## Table of density of states near the Fermi level and maximum atomic spin moment for crystals that contain oxygen

The table lists the density of states near the Fermi level and maximum atomic spin moment of 6 crystals that contain oxygen, calculated with RPBE+U in VASP 6.6.1. The crystal structures had been relaxed with PBEsol beforehand.

\begin{tabular}{lrr}
\hline
crystal & DOS within 0.2 eV of the Fermi level (states/eV per atom) & max. spin moment of an atom (μB) \\
\hline
Ba2CoHgO4 (P4/mmm) & 0.219 & 2.513 \\
Ba2FeHgO4 (P4/mmm) & 0.125 & 3.711 \\
CrSnO3 (R3c) & 0.441 & 2.832 \\
TiBO3 (R-3c) & 0.591 & 0.936 \\
Ba2MnHgO4 (P4/mmm) & 0.145 & 3.118 \\
HfVO4 (I-4m2) & 0.575 & 1.187 \\
\hline
\end{tabular}

Crystals with a higher density of states near the Fermi level mostly have a smaller maximum atomic spin moment. CrSnO3 and Ba2CoHgO4 run against this tendency. CrSnO3 has the higher density of states near the Fermi level, 0.441 states/eV per atom against 0.219 states/eV per atom, but its maximum atomic spin moment, 2.832 μB, is larger than the 2.513 μB of Ba2CoHgO4.

Mean maximum atomic spin moment: 3.114 μB for the 3 crystals that contain mercury, 1.652 μB for the rest. Highest value of maximum atomic spin moment: Ba2FeHgO4, 3.711 μB. Lowest value: TiBO3, 0.936 μB.